Computed density and maximum zone-centre phonon frequency without LO shift, crystals that contain antimony

Given: the density and maximum zone-centre phonon frequency without LO shift of 11 crystals that contain antimony, as calculated with PBEsol in VASP. The formula alone fixes the mean atomic mass, so it is not a result of the calculations.

| crystal | structure | mean atomic mass (u) | density (g/cm³) | max. phonon at Γ, no LO shift (cm⁻¹) |
|---|---|---|---|---|
| B3SbO6 | C2 | 25.02 | 3.7 | 1460.6 |
| Al8Sb4As3P | C2 | 59.91 | 3.9 | 391.4 |
| Al4GaSb5 | Imm2 | 78.65 | 4.5 | 317.8 |
| Al2Ga2SbAs3 | Pm | 67.49 | 4.6 | 359.9 |
| AlGa2SbAs2 | Pmn2_1 | 73.01 | 4.9 | 355.7 |
| AlBSbN | R3m | 43.39 | 5.0 | 817.2 |
| AlIn3Sb4 | P-43m | 107.31 | 5.4 | 290.5 |
| Ga2BSb3 | P3m1 | 85.92 | 5.7 | 543.5 |
| Sb2TeS2 | I4/mmm | 87.05 | 5.9 | 291.3 |
| In2BSb3 | P-3m1 | 100.95 | 7.2 | 343.4 |
| InAu2Sb | P-6m2 | 157.63 | 11.7 | 163.1 |

As a tendency, the mean atomic mass is lower where the maximum zone-centre phonon frequency without LO shift is higher. Ga2BSb3 breaks this tendency: its maximum zone-centre phonon frequency without LO shift is higher than that of Al2Ga2SbAs3 (543.5 cm⁻¹ against 359.9 cm⁻¹), yet its mean atomic mass is higher (85.92 u against 67.49 u). Those that contain boron, 4 in all, average 791.2 cm⁻¹ in maximum zone-centre phonon frequency without LO shift. The remaining crystals average 310.0 cm⁻¹.

These results say nothing about whether each crystal can be made. Some exist only on paper.